### Minimum direct gap and surface energy in films with (100) faces

The following table contains the minimum direct gap and surface energy of 11 films with (100) faces. None of the values are measured. They were obtained from calculations with PBEsol in the unnamed plane-wave code.

| crystal | crystal structure | film | minimum direct gap (eV) | surface energy (J/m²) |
|---|---|---|---|---|
| SiO2(100) | P4_32_12 | 12.6 Å | 2.50 | 2.0 |
| Sc4AlN5(100) | I4/m | 13.9 Å | 0.72 | 1.8 |
| MgGeN2(100) | Pna2_1 | 13.8 Å | 1.49 | 1.8 |
| Sr2MgB2O6(100) | C2/m | 11.8 Å | 3.46 | 1.0 |
| TiWO5(100) | Pmn2_1 | 9.4 Å | 1.35 | 0.8 |
| GaCuO2(100) | Pna2_1 | 8.0 Å | 0.55 | 0.8 |
| Ag3PSe4(100) | Pmn2_1 | 3.9 Å | 1.27 | 0.5 |
| CdSO4(100) | Pmn2_1 | 13.0 Å | 3.36 | 0.4 |
| MgSn2Pb2Se5(100) | Imm2 | 8.3 Å | 0.84 | 0.3 |
| MgZn2Hg2Te5(100) | I-4m2 | 8.9 Å | 1.03 | 0.2 |
| Na3LiAgBr2Cl3(100) | Imm2 | 4.0 Å | 3.72 | 0.2 |

In this set, Na3LiAgBr2Cl3(100) stands at the top in minimum direct gap, with 3.72 eV, and GaCuO2(100) at the bottom, with 0.55 eV. Sorting the crystals by surface energy reveals no consistent pattern in their minimum direct gap.